### Calculated density and bulk modulus of crystals of three elements

Using SevenNet-l3i5+D3(BJ) as implemented in SevenNet, the density and bulk modulus were calculated for 7 crystals of three elements. The results are shown below.

\begin{tabular}{lrrr}
\hline
crystal & structure & density (g/cm³) & bulk modulus (GPa) \\
\hline
GaInN2 & P3m1 & 6.49 & 146 \\
GaInAs2 & P3m1 & 5.39 & 54 \\
GaIn3Se4 & P3m1 & 5.32 & 28 \\
GaInP2 & P3m1 & 4.49 & 64 \\
GaInS2 & R3m & 4.30 & 30 \\
Li3AgCl4 & R-3m & 3.25 & 36 \\
Cs3MgCl5 & I4/mcm & 3.19 & 13 \\
\hline
\end{tabular}

On the whole, a higher density goes with a higher bulk modulus in this table. A case that runs against it is GaIn3Se4, whose density of 5.32 g/cm³ exceeds the 3.25 g/cm³ of Li3AgCl4, while its bulk modulus of 28 GPa is lower than the value for Li3AgCl4, 36 GPa. In this set, no crystal has a bulk modulus above that of GaInN2 (146 GPa), and none has one below that of Cs3MgCl5 (13 GPa). Consider GaInN2 146 GPa, GaInP2 64 GPa, GaInAs2 54 GPa. Here a single element moves down its group, and the bulk modulus becomes smaller at each step.